**Calculated mean nearest-neighbour distance, density and density of states near the Fermi level of crystals that contain titanium**

Below are calculated values of mean nearest-neighbour distance, density and density of states near the Fermi level for 11 crystals that contain titanium. The calculations used LDA in VASP 6.6.1.

| crystal | structure | mean nearest-neighbour distance (Å) | density (g/cm³) | DOS within 0.2 eV of the Fermi level (states/eV per atom) |
|---|---|---|---|---|
| Ti2N | I4_1/amd | 2.02 | 5.0 | 0.411 |
| TiMoC | I4_1md | 2.02 | 7.0 | 0.686 |
| Ti2CN | Pnnm | 2.10 | 5.4 | 0.448 |
| HfTi4CN4 | R3m | 2.12 | 7.5 | 0.357 |
| TiMoSi2 | R-3m | 2.48 | 5.4 | 0.607 |
| TiPdRu2Si2 | P-6m2 | 2.48 | 8.5 | 0.926 |
| Ti3NbGe2 | I4mm | 2.60 | 6.8 | 0.733 |
| HfTiSi2 | Cmmm | 2.61 | 7.7 | 0.467 |
| TiMo | R-3m | 2.63 | 7.8 | 1.166 |
| TiRh3 | Cu3Au type | 2.67 | 11.0 | 0.845 |
| TiTaNbMo3 | Cmm2 | 2.69 | 10.7 | 0.894 |

Crystals with a larger mean nearest-neighbour distance mostly have a higher density as well. The tendency has exceptions. Compare TiMoSi2 with TiMoC. The mean nearest-neighbour distance of TiMoSi2 is larger, at 2.48 Å versus 2.02 Å. Its density, at 5.4 g/cm³ versus 7.0 g/cm³, is lower all the same. The density is highest for TiRh3, with 11.0 g/cm³. It is lowest for Ti2N, with 5.0 g/cm³. Not every crystal here is known to be makeable. Some of them exist only as calculations.